This table gives the electron affinity and mean nearest-neighbour distance of 11 films that contain nitrogen as calculated with PBEsol in Quantum ESPRESSO.

| crystal | crystal structure | film | electron affinity (eV) | mean nearest-neighbour distance (Å) |
|---|---|---|---|---|
| InN(110) | zinc blende | 3.5 Å | 4.36 | 2.042 |
| Al2GaInN4(010) | Cm | 8.1 Å | 4.09 | 1.891 |
| Ta2VN3(10-11) | P-62m | 4.8 Å | 4.00 | 1.948 |
| B4PN3(11-20) | P3m1 | 6.7 Å | 3.86 | 1.558 |
| TaNO(110) | P2_1/c | 7.0 Å | 3.69 | 1.972 |
| AlBN2(010) | Cm | 4.1 Å | 3.64 | 1.566 |
| YSc4N5(001) | I4/m | 9.1 Å | 3.37 | 2.194 |
| YSc2N3(010) | Immm | 9.3 Å | 3.31 | 2.214 |
| Sc3AlN4(11-20) | R-3m | 7.8 Å | 3.24 | 2.067 |
| Li3Mg4AgN4(101) | – | 12 Å, Ag at the surface | 3.10 | 2.108 |
| YScInN3(001) | – | 10 Å, Y at the surface | 2.33 | 2.205 |

The largest electron affinity in this set belongs to InN(110) (4.36 eV) and the smallest to YScInN3(001) (2.33 eV). In most pairs of crystals, the one with the larger mean nearest-neighbour distance has the smaller electron affinity.

The tendency does not hold for InN(110) compared with AlBN2(010). With 2.042 Å its mean nearest-neighbour distance is larger than the 1.566 Å of AlBN2(010), while its electron affinity of 4.36 eV is larger than 3.64 eV. A further exception is Al2GaInN4(010): its mean nearest-neighbour distance of 1.891 Å is larger than that of B4PN3(11-20) (1.558 Å), yet its electron affinity of 4.09 eV is larger than that of B4PN3(11-20), which is 3.86 eV. YSc4N5(001) and YScInN3(001) sit almost level in mean nearest-neighbour distance (2.194 Å and 2.205 Å), while their electron affinity values, 3.37 eV and 2.33 eV, are well apart. If only the 4 crystals that contain scandium are taken, the mean electron affinity is 3.06 eV. For the crystals that remain it is 3.82 eV.